# Computed formation energy and Poisson's ratio for crystals of space group P3m1 that contain sulfur

With PET-MAD-S 1.6 in UPET 0.3.1, the formation energy and Poisson's ratio were calculated for 17 crystals of space group P3m1 that contain sulfur. The table collects the results.

```
crystal       formation energy (eV/atom)  Poisson's ratio
Cu6TeSeS4                          −0.24             0.40
MgCu3Se2S2                         −0.54             0.39
Mg6TeSeS4                          −1.51             0.33
MgHgS2                             −0.94             0.37
Zn2Cd2TeSe2S                       −0.73             0.33
Nb4CS3                             −0.87             0.29
ZnBeS2                             −1.09             0.27
Ga2CS                              −0.19             0.24
Hg4TeS3                            −0.19             0.37
Hg3TeSeS                           −0.20             0.37
Cd2HgTeS2                          −0.51             0.36
Mg4TeSeS2                          −1.44             0.33
MgCd7Se2S6                         −0.91             0.38
ZnCdHgS3                           −0.66             0.36
ZnPbSeS                            −0.64             0.29
Zn4Te2SeS                          −0.71             0.29
Zn2HgS3                            −0.72             0.34
```

Sorting the entries by Poisson's ratio does not put them in any recognisable order of formation energy. For the crystals that contain magnesium, 5 in number, the mean formation energy is −1.07 eV/atom. The rest come to −0.56 eV/atom.